Calculated Young's modulus and transverse speed of sound of crystals of space group C2 that contain germanium

Below are 14 crystals of space group C2 that contain germanium with their Young's modulus and transverse speed of sound. The values come from PET-OMAD-S calculations run in UPET 0.3.1.

```
crystal        Young's modulus (GPa)  transverse speed of sound (km/s)
Si8Ge2SnC                     123.33                               3.7
TaSi5Ge6                       72.53                               2.4
Ta2SiGe3                      265.03                               3.1
Hf2SiGe3                      202.89                               2.9
Ti2WSi2Ge4                    253.33                               3.6
ZrHfTi2Si4Ge4                 208.87                               3.6
SiGe4Sn                        80.75                               2.4
Zn2Cu4SiGeS8                   92.10                               2.8
NaLiGe2                        32.36                               1.8
Si8Ge3Sn                      110.00                               3.5
TiTaSi2Ge2                    259.29                               3.7
Ti2WSi5Ge                     275.76                               4.2
Si11Ge                        125.43                               4.4
TiMoSi2Ge2                    256.08                               4.0
```

The Young's modulus is highest for Ti2WSi5Ge, at 275.76 GPa, and lowest for NaLiGe2, at 32.36 GPa. In most pairs of crystals, the one with the higher transverse speed of sound also has the higher Young's modulus. Compare Si11Ge with Ta2SiGe3. With 4.4 km/s against 3.1 km/s, Si11Ge has the higher transverse speed of sound. Its Young's modulus, however, is lower, at 125.43 GPa against 265.03 GPa.